Calculated maximum shift of a host atom and defect formation energy of tellurium interstitials

Each row of the table is one of 13 tellurium interstitials. The maximum shift of a host atom and defect formation energy are given for each. The calculations used rev-vdW-DF2 and were run in VASP 6.6.1.

```
crystal,crystal structure,defect,max. shift of a host atom (Å),defect formation energy (eV)
GeSb2Te4,R3m,"Te interstitial, cell of 29 atoms",1.1,2.3
Ge2Sb2Te5,P-3m1,"Te interstitial, cell of 37 atoms",1.1,2.2
NbWTe2S2,P-6m2,"Te interstitial, cell of 25 atoms",1.2,3.6
Mo2Te3Se,P3m1,"Te interstitial, cell of 25 atoms",2.9,3.5
SnBiSbTe4,R3m,"Te interstitial, cell of 29 atoms",1.6,2.0
PtTe,R-3m,"Te interstitial, cell of 29 atoms",2.3,2.3
MoTeSe,P-3m1,"Te interstitial, cell of 25 atoms",2.5,3.5
WTe2,P6_3/mmc,"Te interstitial, cell of 25 atoms",0.4,4.3
Mo4Te2SeS5,P3m1,"Te interstitial, cell of 37 atoms",1.5,2.4
GeSb2Te2Se2,R3m,"Te interstitial, cell of 29 atoms",1.3,2.1
PtTeSe,P-3m1,"Te interstitial, cell of 25 atoms",1.8,3.0
WMoTe4,P-6m2,"Te interstitial, cell of 25 atoms",0.4,4.0
TaMoTe4,P-6m2,"Te interstitial, cell of 25 atoms",1.3,2.9
```

Look at the maximum shift of a host atom and defect formation energy columns side by side. No clear trend appears in this set. Start with the extremes. The Te interstitial in WTe2 has the highest defect formation energy in the table, at 4.3 eV. The Te interstitial in SnBiSbTe4 has the lowest, at 2.0 eV. The mean defect formation energy is 4.0 eV for the 3 crystals that contain tungsten. It is 2.6 eV for the others in the table.